Young's modulus and transverse speed of sound of crystals of space group I4/mmm

Using UPET 0.3.1, the Young's modulus and transverse speed of sound were calculated at the PET-MAD-S 1.6 level for 12 crystals of space group I4/mmm, and the values are summarised in the following table. The mean atomic mass is not a calculated quantity but follows directly from the chemical formula.

| crystal | Young's modulus (GPa) | mean atomic mass (u) | transverse speed of sound (km/s) |
|---|---|---|---|
| Sc2AlGaN4 | 385.46 | 30 | 5.709 |
| Ti4CN2 | 338.84 | 33 | 5.269 |
| Na3Sb | 31.44 | 48 | 2.014 |
| YFe2Si2 | 187.07 | 51 | 3.574 |
| ZrNb2CN2 | 326.51 | 53 | 4.098 |
| Y2Al5In | 126.73 | 53 | 3.469 |
| Cd2PbF6 | 77.71 | 61 | 2.011 |
| TaAl3 | 245.86 | 65 | 3.855 |
| Ca2Sb | 69.13 | 67 | 2.826 |
| TaNb6 | 34.84 | 105 | 1.119 |
| ReGe2 | 130.23 | 110 | 1.976 |
| Ta2NbW5 | 219.23 | 172 | 2.211 |

In general, the transverse speed of sound tends to be higher where the Young's modulus is higher. The comparison of ReGe2 with Ca2Sb runs counter to this trend. Although ReGe2 has the higher Young's modulus of the two (130.23 GPa against 69.13 GPa), its transverse speed of sound is lower (1.976 km/s against 2.826 km/s).